For 10 crystals of three elements, the table gives the density, volume per atom and density of states near the Fermi level. The calculations used revTPSS as implemented in VASP. The mean atomic mass is not a calculated result. It follows from the formula.

| crystal | structure | mean atomic mass (u) | density (g/cm³) | volume per atom (Å³) | DOS within 0.2 eV of the Fermi level (states/eV per atom) |
|---|---|---|---|---|---|
| CoNiB | Fmmm | 43 | 8.46 | 8.4 | 0.80 |
| YNi2Si2 | I4/mmm | 52 | 5.99 | 14.6 | 0.61 |
| Nb2AlC | P6_3/mmc | 56 | 6.47 | 14.4 | 0.39 |
| Si4GeSn3 | P2 | 68 | 4.40 | 25.6 | 0.04 |
| Nb3Al3Ru2 | Pmm2 | 70 | 7.49 | 15.6 | 0.62 |
| Fe2CoSn | F-43m | 72 | 9.39 | 12.8 | 0.68 |
| Cs2WCl6 | Fm-3m | 74 | 3.91 | 31.2 | 1.43 |
| MgPtSb | half-Heusler | 114 | 9.16 | 20.6 | 0.41 |
| CdAgSb | half-Heusler | 114 | 8.04 | 23.6 | 0.31 |
| PtRu2W | Amm2 | 145 | 16.91 | 14.3 | 0.75 |

At 31.2 Å³, the volume per atom of Cs2WCl6 is the largest in the set. The volume per atom of CoNiB is the smallest, at 8.4 Å³. The volume per atom tends to be smaller in crystals whose density is higher.

Compare MgPtSb and Nb2AlC. The density is 9.16 g/cm³ for MgPtSb and 6.47 g/cm³ for Nb2AlC. The volume per atom of MgPtSb, 20.6 Å³, is nevertheless larger than that of Nb2AlC, 14.4 Å³. Density is the mean atomic mass divided by the volume per atom. For MgPtSb, the mean atomic mass of 114 u is above the 56 u of Nb2AlC. This more than offsets its larger volume per atom, so MgPtSb is the denser crystal. CdAgSb and YNi2Si2 are also an exception. CdAgSb has the higher density (8.04 g/cm³ against 5.99 g/cm³), yet its volume per atom is larger (23.6 Å³ against 14.6 Å³). The atoms of CdAgSb are heavier on average than those of YNi2Si2 (114 u and 52 u). This explains why CdAgSb is the denser crystal even though it has the larger volume per atom.